The table below lists the band gaps of 14 crystals that contain potassium, calculated with LDA in GPAW 26.7.0. Before these calculations, the structures were relaxed with a different method, PBE. For clarity, the mean atomic mass is derived from the formula and is not a calculated result.

| crystal | structure | mean atomic mass (u) | band gap (eV) |
|---|---|---|---|
| CsKPdBr4 | Pmmm | 85 | 1.2 |
| KAgPdBr4 | Pmmm | 82 | 0.7 |
| KScBr4 | Cmmm | 67 | 2.3 |
| K2CdSiSe4 | I-4 | 67 | 1.7 |
| K2LaLuS4 | C2/m | 65 | 2.2 |
| KTaO3 | Amm2 | 54 | 2.0 |
| KLaCl4 | R-3m | 53 | 3.9 |
| K2ReCl2F4 | P4/mmm | 46 | 0.0 |
| KLaZr2O6 | Imm2 | 46 | 3.6 |
| K3NaCu4Mo4N8 | I-4m2 | 45 | 0.0 |
| KCuO | P4/mmm | 40 | 0.4 |
| KNbO3 | Amm2 | 36 | 2.1 |
| KMg3ZnAsO3 | Amm2 | 33 | 0.7 |
| KAlO2 | Fd-3m | 25 | 2.7 |

In this set of crystals, the mean atomic mass and the band gap do not appear to be related in any clear way. For the 3 crystals that contain lanthanum, the band gap averages 3.2 eV. The remaining crystals average 1.3 eV. With mean atomic masses of 54 u and 53 u, KTaO3 and KLaCl4 hardly differ in this respect, whereas their band gaps of 2.0 eV and 3.9 eV do.

These results say nothing about whether all the crystals can be made, and a number of them are purely hypothetical.